# Crystals of space group Imma: maximum atomic spin moment and band gap on the k-point mesh

For 7 crystals of space group Imma, the maximum atomic spin moment and band gap on the k-point mesh were calculated with r2SCAN, using VASP. The results are given in the following table. Before these calculations, the structures were relaxed with PBE+U, which is not the method used here. A gap below 0.1 eV counts as zero. The mean atomic mass requires no calculation of the kind described here. It is fixed by the formula.

```
crystal    max. spin moment of an atom (μB)  gap on the k-point mesh (eV)  mean atomic mass (u)
RbCrNiF6                               2.86                          2.32                    34
TiCrAg2O4                              3.74                          0.00                    47
NaMnNiO4                               2.94                          0.11                    29
RbTlFeF6                               4.24                          0.00                    51
CrTlCoO4                               2.86                          0.23                    54
RbVPtF6                                1.81                          0.80                    49
Fe2PtO4                                3.69                          0.00                    53
```

As a tendency, the crystals whose maximum atomic spin moment is larger show a smaller band gap on the k-point mesh. Compared with RbVPtF6, RbCrNiF6 has a larger maximum atomic spin moment, 2.86 μB against 1.81 μB. Its band gap on the k-point mesh, however, is larger: 2.32 eV against 0.80 eV. The mean band gap on the k-point mesh is 0.09 eV among the 4 crystals that contain oxygen and 1.04 eV among the remainder.